For 15 crystals that contain silicon, we calculate the shear modulus, Poisson's ratio and elastic constant C44 with PW91, running the calculations in SIESTA, and collect the results in the table below.

| crystal | structure | shear modulus (GPa) | Poisson's ratio | C44 (GPa) |
|---|---|---|---|---|
| LuIn2Si | P4/mmm | 25 | 0.33 | 24 |
| SiSn | P3m1 | 37 | 0.23 | 34 |
| MgSiAs2 | I-42d | 28 | 0.29 | 41 |
| MgSiP2 | I-42d | 33 | 0.29 | 49 |
| Si3Ge5 | P-43m | 53 | 0.20 | 64 |
| Nb3Si | Pm-3n | 79 | 0.31 | 65 |
| Ti2Pt2SiGe | P-4m2 | 62 | 0.34 | 84 |
| HfNiSi | half-Heusler | 90 | 0.26 | 92 |
| Mo3Si | Pm-3n | 126 | 0.28 | 107 |
| Mn3Si | Cu3Au type | 53 | 0.36 | 135 |
| RuSi | P2_13 | 103 | 0.28 | 136 |
| CrSi2 | P6_422 | 149 | 0.18 | 144 |
| Ni3Si | Cu3Au type | 114 | 0.29 | 145 |
| OsSi | P2_13 | 81 | 0.32 | 146 |
| MgSiN2 | I-42d | 94 | 0.26 | 160 |

CrSi2 has the highest shear modulus in the table, 149 GPa, while LuIn2Si has the lowest, 25 GPa. Where the elastic constant C44 is higher, the shear modulus tends to be higher too.

The trend does not hold for OsSi and Mo3Si. The elastic constant C44 of OsSi (146 GPa) exceeds that of Mo3Si (107 GPa), while the shear modulus of OsSi (81 GPa) is lower than the 126 GPa of Mo3Si. MgSiN2 and CrSi2 break the pattern too. MgSiN2 has the higher elastic constant C44, 160 GPa against 144 GPa, yet its shear modulus of 94 GPa is lower than the 149 GPa of CrSi2.